Results for point defects in crystals that contain sodium: substitution energy, distance to the site's neighbours, maximum gap near the Fermi level and change in volume per atom

The table gives substitution energy, distance to the site's neighbours, maximum gap near the Fermi level and change in volume per atom of 15 point defects in crystals that contain sodium. These are calculated values, obtained with r2SCAN in VASP 6.6.1.

```
crystal      crystal structure                      defect  substitution energy (eV)  mean distance to neighbours (Å)  max. gap near the Fermi level (eV)  change in volume (%)
Na2MgC2O6                  R-3  Ga-doped, cell of 44 atoms                     3.268                           1.7525                                 5.1                 3.876
Na3P                  P6_3/mmc  Si-doped, cell of 24 atoms                     2.642                           3.1187                                 0.5                 2.804
K4Na4AsPCl2                 Pm  Te-doped, cell of 24 atoms                     0.878                           3.3759                                 0.7                 2.548
Na2TaO3                   C2/m  Cd-doped, cell of 36 atoms                     3.900                           2.4281                                 2.7                 2.112
NaNO2                     Imm2   C-doped, cell of 32 atoms                     2.897                           1.1795                                 2.7                 1.812
NaInSe2                   R-3m  Pb-doped, cell of 28 atoms                     1.186                           2.9188                                 1.1                 1.668
NaScO2                I4_1/amd  Lu-doped, cell of 32 atoms                     0.046                           2.2429                                 4.0                 1.667
NaLuS2                    R-3m  As-doped, cell of 28 atoms                     3.528                           2.8767                                 1.6                 1.245
NaCrSe2                   R-3m  Ca-doped, cell of 28 atoms                    -1.021                           2.9325                                 1.0                 0.927
KNa2BN2                 I4/mmm  Cu-doped, cell of 30 atoms                     1.402                           2.2099                                 2.3                 0.859
Na2O              antifluorite  Mg-doped, cell of 48 atoms                    -0.258                           2.0779                                 2.5                 0.716
Na4HgP2                   R-3m  Se-doped, cell of 28 atoms                    -0.620                           2.5577                                 1.1                -0.178
NaIO4                   I4_1/a  Li-doped, cell of 24 atoms                     0.299                           2.5410                                 2.6                -1.511
Na3BiO4                   P2/c  Li-doped, cell of 32 atoms                    -0.242                           2.3489                                 2.6                -1.571
NaYS2                     R-3m  Mg-doped, cell of 28 atoms                     1.292                           2.7322                                 2.6                -3.226
```

The maximum gap near the Fermi level of Ga-doped Na2MgC2O6 is the largest in the set (5.1 eV). The maximum gap near the Fermi level of Si-doped Na3P is the smallest (0.5 eV). In most cases, a larger distance to the site's neighbours goes with a smaller maximum gap near the Fermi level. Cd-doped Na2TaO3 and Mg-doped Na2O go against this. Cd-doped Na2TaO3 has the larger distance to the site's neighbours (2.4281 Å against 2.0779 Å), yet its maximum gap near the Fermi level is larger: 2.7 eV against 2.5 eV. For crystals that contain oxygen (7 of them), the average maximum gap near the Fermi level is 3.2 eV. For the others it is 1.4 eV.

Note on defects: neutral charge, with atoms exchanged with the pure elements.